We calculated the ionisation energy, electron affinity and minimum direct gap of 7 films with (101) faces with PBE in VASP 6.6.1, and the table summarizes the results. The crystal structures had been relaxed with PBEsol before these calculations.

```
crystal	crystal structure	film	ionisation energy (eV)	electron affinity (eV)	minimum direct gap (eV)
GeO2(101)	rutile	7.3 Å	7.3	5.52	1.82
BaSrCl4(101)	P4/mmm	4.1 Å	7.0	2.04	4.96
Si2Sn(101)	I4_1/amd	4.0 Å, H-capped	4.7	3.53	1.31
Bi2TeO2(101)	I4/mmm	11.3 Å	3.9	3.27	0.73
HfO2(101)	P4_2/nmc	8.8 Å	6.8	2.51	4.42
BaZn2As2(101)	–	12 Å, As at the surface	4.4	3.99	0.49
ZrO2(101)	P4_2/nmc	11.8 Å	6.8	3.09	3.80
```

GeO2(101) has the largest electron affinity in the table (5.52 eV), and BaSrCl4(101) the smallest (2.04 eV). Crystals with a larger electron affinity mostly have a smaller minimum direct gap, though this is a tendency and not a strict rule. GeO2(101) and Bi2TeO2(101) go against this trend. GeO2(101) has the larger electron affinity of the two (5.52 eV against 3.27 eV), yet its minimum direct gap (1.82 eV) is larger than that of Bi2TeO2(101) (0.73 eV).